For 10 crystals of three elements, the minimum direct gaps below were computed with mBJ using VASP. Before these calculations, the structures were relaxed using r2SCAN. Mean atomic mass comes from the formula, not from the calculations.

```
crystal,structure,mean atomic mass (u),minimum direct gap (eV)
Y2Mg3Bi4,P-43m,120.7,1.57
GaAgTe2,I-42d,108.2,1.17
CsTlCl3,Fm-3m,88.7,1.94
CdSnP2,I-42d,73.3,1.19
ScNiAs,half-Heusler,59.5,1.22
VAg3O4,C2/c,54.8,2.04
Sr3WO6,Fm-3m,54.3,4.01
SrSnO3,P6_3mc,50.9,4.51
LiAlSe2,I-42d,48.0,4.14
V2Zn3O8,Cmce,32.8,3.43
```

The minimum direct gap ranges from 1.17 eV for GaAgTe2 to 4.51 eV for SrSnO3. Crystals with a larger minimum direct gap mostly have a lower mean atomic mass. Y2Mg3Bi4 goes against this: its minimum direct gap is larger than that of CdSnP2 (1.57 eV against 1.19 eV), yet its mean atomic mass is higher (120.7 u against 73.3 u). For the 4 crystals that contain oxygen, the minimum direct gap averages 3.50 eV. For the others it averages 1.87 eV.